Using UPET 0.3.1 at the PET-OMat-S level, we obtain the volume per atom and density for 9 crystals of space group I4/mmm that contain oxygen. The table below summarizes them. The formula of each crystal fixes its mean atomic mass, so this column is not a computed result.

| crystal | mean atomic mass (u) | volume per atom (Å³) | density (g/cm³) |
|---|---|---|---|
| Ca2SiO4 | 24.61 | 10.90 | 3.75 |
| BaSr2Hf4PbO12 | 71.29 | 14.38 | 8.23 |
| Sr2FeO4 | 42.15 | 13.63 | 5.13 |
| Gd2CuO4 | 63.15 | 13.03 | 8.05 |
| Na2La2Ti3O10 | 36.91 | 12.71 | 4.82 |
| Sr3Fe2O6 | 42.78 | 14.36 | 4.95 |
| La2PdO4 | 64.03 | 15.11 | 7.04 |
| Y2MgO4 | 38.02 | 12.22 | 5.17 |
| SnO2 | 50.24 | 29.99 | 2.78 |

SnO2 shows the largest volume per atom in the table (29.99 Å³), while Ca2SiO4 shows the smallest (10.90 Å³). The mean atomic mass and the volume per atom largely move together: where the mean atomic mass is higher, the volume per atom is usually larger too. One exception concerns BaSr2Hf4PbO12 and SnO2: BaSr2Hf4PbO12 has the higher mean atomic mass, 71.29 u compared with 50.24 u, but its volume per atom, 14.38 Å³, is smaller than the 29.99 Å³ of SnO2.